Computed effective hole mass, formation energy, density and volume per atom for crystals of 5 elements

Listed below are 6 crystals of 5 elements together with their effective hole mass, formation energy, density and volume per atom. These values were obtained from PBE calculations in CP2K.

```
crystal	structure	hole mass (mₑ)	formation energy (eV/atom)	density (g/cm³)	volume per atom (Å³)
Zn4Si2GeSnN8	P1	1.02	-0.38	5.5	11.698
ZrSiGePbO8	P2	1.23	-1.90	6.5	11.181
KLiTaNbO6	R3	1.73	-2.59	5.4	12.771
SrZrTiPbO6	Pmm2	0.56	-2.80	6.3	13.978
Sr3HfTiSnO9	Amm2	1.32	-2.87	6.2	13.526
LaLuYScO6	R3	1.37	-3.43	5.6	16.151
```

As a rule, though not without exceptions, the crystals with the higher formation energy are those with the smaller volume per atom. This does not hold for Zn4Si2GeSnN8 and ZrSiGePbO8. The formation energy is -0.38 eV/atom for Zn4Si2GeSnN8 and -1.90 eV/atom for ZrSiGePbO8, whereas the volume per atom is 11.698 Å³ for Zn4Si2GeSnN8 and 11.181 Å³ for ZrSiGePbO8, so that the volume per atom of Zn4Si2GeSnN8 is larger. Of the crystals in the table, LaLuYScO6 has the largest volume per atom, at 16.151 Å³, and ZrSiGePbO8 has the smallest, at 11.181 Å³.